The table gives change in volume per atom, density of states near the Fermi level and distance to the site's neighbours for 11 point defects in crystals that contain tin, calculated with LDA in CP2K 2026.2.

```
crystal,crystal structure,defect,change in volume (%),DOS within 0.4 eV of the Fermi level (states/eV per atom),mean distance to neighbours (Å)
CuSn3O4,P4mm,16.7% Al,0.2,0.100,1.836
Ge3Sn,Pmn2_1,4.17% B,-3.2,0.102,2.115
SiGeSn2,P3m1,"B-doped, cell of 32 atoms",-2.7,0.123,2.256
Si3Ge3Sn2C2,R3m,"Al-doped, cell of 30 atoms",-2.2,0.139,1.940
Si4GeSn3,P-43m,12.5% Ga,0.7,0.179,2.524
Ge4SnC,P3m1,"Sb-doped, cell of 24 atoms",1.2,0.179,2.559
Si6SnC,P-42m,"B-doped, cell of 32 atoms",-2.8,0.210,1.721
SiGe5Sn2,R3m,25% Bi,2.7,0.218,2.751
Si4Ge3Sn,P3m1,25% Al,3.4,0.234,2.448
Cu3Sn,Pmmn,16.7% Ag,5.6,0.246,2.790
MoSnSe4,P-6m2,"I-doped, cell of 24 atoms",2.6,0.365,2.780
```

At the ends of the density of states near the Fermi level range stand CuSn3O4 with 16.7% Al, with 0.100 states/eV per atom, and I-doped MoSnSe4, with 0.365 states/eV per atom. Crystals with a larger change in volume per atom mostly have a higher density of states near the Fermi level as well. An exception is CuSn3O4 with 16.7% Al. Its change in volume per atom, 0.2 %, is larger than that of B-doped Si6SnC, -2.8 %, but its density of states near the Fermi level, 0.100 states/eV per atom, is lower than the 0.210 states/eV per atom of B-doped Si6SnC.